**Table of change in volume per atom and density of states near the Fermi level for point defects in crystals that contain sulfur**

The table below lists the change in volume per atom and density of states near the Fermi level of 19 point defects in crystals that contain sulfur, which I calculated with PBEsol in the unnamed plane-wave code.

| crystal | crystal structure | defect | change in volume (%) | DOS within 0.4 eV of the Fermi level (states/eV per atom) |
|---|---|---|---|---|
| V5S4 | I4/m | C-doped, cell of 27 atoms | -1.64 | 0.62 |
| Cu3AsS4 | Pmn2_1 | Hg-doped, cell of 32 atoms | 3.29 | 0.29 |
| BaMo6S8 | R-3 | 16.7% Bi | 13.52 | 0.44 |
| NbS | NiAs type | Sb-doped, cell of 48 atoms | 1.73 | 0.62 |
| Cu3SbS4 | I-42m | 25% N | -11.20 | 0.49 |
| Zr2S | CdI2 type | Cl-doped, cell of 27 atoms | 0.04 | 0.55 |
| Ir3S8 | R-3 | N-doped, cell of 33 atoms | -2.03 | 0.25 |
| TiS | WC type | V-doped, cell of 36 atoms | -0.62 | 0.34 |
| NiS | R3m | 6.67% Cu | 0.90 | 0.52 |
| Nb3S4 | P6_3/m | Mo-doped, cell of 28 atoms | -0.53 | 0.36 |
| PaSO | half-Heusler | As-doped, cell of 24 atoms | 2.02 | 1.59 |
| In2FeS4 | spinel | P-doped, cell of 28 atoms | 0.26 | 0.42 |
| InAgS2 | P3m1 | Si-doped, cell of 36 atoms | -1.33 | 0.22 |
| Pt2TeSe2S | Cm | P-doped, cell of 36 atoms | -0.72 | 0.27 |
| Cd3SeS2 | P-3m1 | 25% Bi | 6.78 | 0.14 |
| CoS2 | Pa-3 | 12.5% Se | 2.29 | 0.63 |
| PtTeS | Cm | As-doped, cell of 36 atoms | -1.33 | 0.27 |
| Cu2GeS3 | Imm2 | Te-doped, cell of 30 atoms | 2.59 | 0.13 |
| TaAgS3 | Cmcm | Nb-doped, cell of 30 atoms | -0.03 | 0.08 |

Change in volume per atom and density of states near the Fermi level do not appear to be related in any obvious way here. As-doped PaSO has the highest density of states near the Fermi level in the table, at 1.59 states/eV per atom, and Nb-doped TaAgS3 the lowest density of states near the Fermi level, at 0.08 states/eV per atom.